**Outward shift of the neighbours and maximum shift of a host atom in point defects in crystals that contain phosphorus**

Here are 11 point defects in crystals that contain phosphorus, each with its outward shift of the neighbours and maximum shift of a host atom as calculated by PBEsol. The calculations were run in VASP 6.6.1.

| crystal | crystal structure | defect | mean outward shift of neighbours (Å) | max. shift of a host atom (Å) |
|---|---|---|---|---|
| TaNbAsP | Cm | Nb vacancy (next to 4 As and 2 P), cell of 35 atoms | -0.07 | 0.142 |
| Ga8Sb2As3P3 | Pm | As-on-Ga antisite (site 2 of 8), cell of 32 atoms | 0.08 | 0.126 |
| AlGa3As2P2 | P3m1 | Ga-on-As antisite (site 2 of 2), cell of 32 atoms | 0.00 | 0.069 |
| Al3AsP2 | P3m1 | Al-on-P antisite (site 1 of 2), cell of 24 atoms | 0.16 | 0.205 |
| OsP2 | Pnnm | P-on-Os antisite, cell of 24 atoms | 0.02 | 0.142 |
| AlGa2Sb2P | P3m1 | Al-on-Sb antisite (next to 1 Al and 3 Ga), cell of 24 atoms | -0.08 | 0.124 |
| AlInP2 | P-4m2 | P-on-Al antisite, cell of 32 atoms | 0.03 | 0.036 |
| Al5As4P | Cm | P-on-As antisite (site 4 of 4), cell of 30 atoms | -0.06 | 0.067 |
| K4ZnP2 | R-3m | Zn-on-P antisite, cell of 28 atoms | 0.18 | 0.243 |
| Ga2AsP | P3m1 | As-on-P antisite (site 3 of 3), cell of 36 atoms | 0.06 | 0.065 |
| Mg2P2O7 | C2/m | O vacancy (site 2 of 3), cell of 32 atoms | -0.43 | 0.430 |

The outward shift of the neighbours ranges from -0.43 Å for the O vacancy in Mg2P2O7 up to 0.18 Å for the Zn-on-P antisite in K4ZnP2. Knowing the outward shift of the neighbours of a crystal here tells us little about its maximum shift of a host atom.